# Mean nearest-neighbour distance and maximum zone-centre phonon frequency without LO shift of crystals that contain silver from calculation

Using GPAW with PBE, we calculated the mean nearest-neighbour distance and maximum zone-centre phonon frequency without LO shift of 9 crystals that contain silver, and the results are collected in the table.

```
crystal,structure,mean nearest-neighbour distance (Å),"max. phonon at Γ, no LO shift (cm⁻¹)"
Y3Ag2,P4/mbm,3.088,138.7
MgAg3,Cu3Au type,2.942,207.3
AgAu,P4/mmm,2.920,147.0
LiAg2,cubic Laves,2.918,240.2
Al3Ag,P4/mmm,2.862,282.7
LiGa2Ag,Heusler,2.790,279.0
AgW,CsCl type,2.783,152.9
SrAgHSe,P4/nmm,2.653,843.9
NaAgS,Pnma,2.581,269.5
```

Across the table, mean nearest-neighbour distance mostly falls as maximum zone-centre phonon frequency without LO shift increases, so a higher maximum zone-centre phonon frequency without LO shift tends to mean a smaller mean nearest-neighbour distance. Consider LiAg2 and AgW. Although the maximum zone-centre phonon frequency without LO shift of LiAg2 is higher (240.2 cm⁻¹ against 152.9 cm⁻¹), its mean nearest-neighbour distance is larger: 2.918 Å against 2.783 Å. Y3Ag2 has the largest mean nearest-neighbour distance in the table, at 3.088 Å, and NaAgS the smallest, at 2.581 Å.